**Worked example: density and maximum zone-centre phonon frequency without LO shift of crystals of space group P2_1/c**

Here are 10 crystals of space group P2_1/c together with their density and maximum zone-centre phonon frequency without LO shift. These values are calculated, not measured: the method is rVV10, and the program is the unnamed code. The mean atomic mass listed here follows from the formula and does not depend on the calculations.

```
crystal   density (g/cm³)  mean atomic mass (u)  max. phonon at Γ, no LO shift (cm⁻¹)
H4C5                1.282                     7                               3108.50
HC2                 1.464                     8                               3117.53
H2C3S2              1.786                    15                               3139.66
H3C8NOF2            1.834                    11                               3327.35
ZnH6C2              1.836                    11                               3025.99
SiHCl2              1.861                    25                               2211.88
H3SeC4              2.245                    16                               3152.62
HC5SIO              2.738                    26                               3115.95
PbHCl2              4.424                    70                               2151.30
ZnPb2H6             5.902                    54                               1704.75
```

Reading down the density column, ZnPb2H6 has the highest value at 5.902 g/cm³, and H4C5 has the lowest at 1.282 g/cm³. Now compare mean atomic mass with density. On the whole, the crystals with a higher mean atomic mass are also the ones whose density is higher.

A departure from this is found for H2C3S2 and ZnH6C2. Although the mean atomic mass of H2C3S2 is higher (15 u versus 11 u), its density is lower (1.786 g/cm³ versus 1.836 g/cm³). Among the crystals, 7 contain carbon. Their density averages 1.884 g/cm³, and that of the other crystals averages 4.062 g/cm³.